The table covers 6 crystals of space group P3m1. Its columns give the maximum zone-centre phonon frequency without LO shift and density of states near the Fermi level, computed with PBE+D3(BJ) in CP2K 2026.2.

| crystal | max. phonon at Γ, no LO shift (cm⁻¹) | DOS within 0.2 eV of the Fermi level (states/eV per atom) |
|---|---|---|
| Ge3C | 637.2 | 0.090 |
| AlInSbN | 655.4 | 0.212 |
| Al2PN | 727.2 | 0.261 |
| Ge3Pb | 240.4 | 0.167 |
| Al2GaAsN2 | 621.2 | 0.197 |
| In4Sb3P | 291.2 | 0.057 |

- Crystals with a higher maximum zone-centre phonon frequency without LO shift tend to have a higher density of states near the Fermi level as well. The rule is not strict.
- Compare Ge3C and Ge3Pb. Ge3C has the higher maximum zone-centre phonon frequency without LO shift, 637.2 cm⁻¹ against 240.4 cm⁻¹. But its density of states near the Fermi level, 0.090 states/eV per atom, is lower than the 0.167 states/eV per atom of Ge3Pb.
- For the 3 crystals that contain aluminium, the maximum zone-centre phonon frequency without LO shift averages 667.9 cm⁻¹. For all the others it averages 389.6 cm⁻¹.
- The highest maximum zone-centre phonon frequency without LO shift belongs to Al2PN, with 727.2 cm⁻¹. The lowest maximum zone-centre phonon frequency without LO shift belongs to Ge3Pb, with 240.4 cm⁻¹.